Below, the volume per atom, bulk modulus, density and formation energy of 8 crystals of space group Amm2 are shown. These values were obtained from PET-OMAD-S calculations in UPET 0.3.1.

| crystal | volume per atom (Å³) | bulk modulus (GPa) | density (g/cm³) | formation energy (eV/atom) |
|---|---|---|---|---|
| Zn4Te3Se | 26.575 | 51 | 5.6 | -0.45 |
| BaHfPt2 | 25.081 | 67 | 11.7 | -0.58 |
| SrHfPt2 | 21.470 | 61 | 12.7 | -0.70 |
| Mg5Al3 | 19.684 | 47 | 2.1 | 0.03 |
| Al2Ga2P3N | 17.629 | 92 | 3.5 | -0.46 |
| Cu3AgPt2 | 13.517 | 174 | 14.1 | -0.04 |
| TaW2CN2 | 10.387 | 350 | 15.7 | -0.52 |
| TiTaNbN3 | 10.273 | 286 | 9.8 | -1.47 |

Of all entries, the bulk modulus of TaW2CN2 is highest (350 GPa). That of Mg5Al3 is lowest (47 GPa). On the whole, the bulk modulus is lower in crystals whose volume per atom is larger. The trend is not without exceptions. One exception is BaHfPt2 compared with Mg5Al3: BaHfPt2 has the larger volume per atom of the two (25.081 Å³ against 19.684 Å³), yet its bulk modulus is higher (67 GPa against 47 GPa).